## Silver-doped crystals that contain oxygen: computed maximum gap near the Fermi level, distance to the site's neighbours, maximum atomic spin moment and substitution energy

Listed are 12 silver-doped crystals that contain oxygen with their maximum gap near the Fermi level, distance to the site's neighbours, maximum atomic spin moment and substitution energy, all calculated with PBEsol as implemented in VASP.

```
crystal,crystal structure,defect,max. gap near the Fermi level (eV),mean distance to neighbours (Å),max. spin moment of an atom (μB),substitution energy (eV)
SiGeO4,C222_1,"Ag-doped, cell of 24 atoms",1.74,1.95,0.18,10.902
Si3SnO8,Pmmm,"Ag-doped, cell of 36 atoms",1.34,2.01,0.35,10.168
SiO2,C2/c,"Ag-doped, cell of 24 atoms",3.97,2.01,0.29,12.016
TiSiO4,P321,"Ag-doped, cell of 36 atoms",2.88,2.02,0.80,12.354
Mg3Al2O6,R3m,"Ag-doped, cell of 44 atoms",2.20,2.14,0.33,6.495
ScZnAlO4,R3m,"Ag-doped, cell of 28 atoms",2.11,2.17,0.37,4.059
Mg3CdO4,Amm2,"Ag-doped, cell of 32 atoms",1.10,2.19,0.35,2.728
Be3CdO4,Pm,"Ag-doped, cell of 32 atoms",1.43,2.20,0.31,2.083
MgZnO2,Pmn2_1,"Ag-doped, +1% biaxial strain in the (001) plane, cell of 32 atoms",1.25,2.20,0.30,3.907
MgZn2CdO4,Amm2,"Ag-doped, cell of 32 atoms",0.39,2.20,0.29,2.516
CaIn2O4,spinel,"Ag-doped, cell of 28 atoms",1.21,2.21,0.35,6.902
Na3BiO4,P2/c,"Ag-doped, cell of 32 atoms",1.89,2.45,0.03,2.799
```

The maximum atomic spin moments span 0.03 μB (Ag-doped Na3BiO4) to 0.80 μB (Ag-doped TiSiO4). In this set, maximum atomic spin moments and substitution energies vary without any clear connection.

The defects are neutral, and their energies are for atoms exchanged with the pure elements.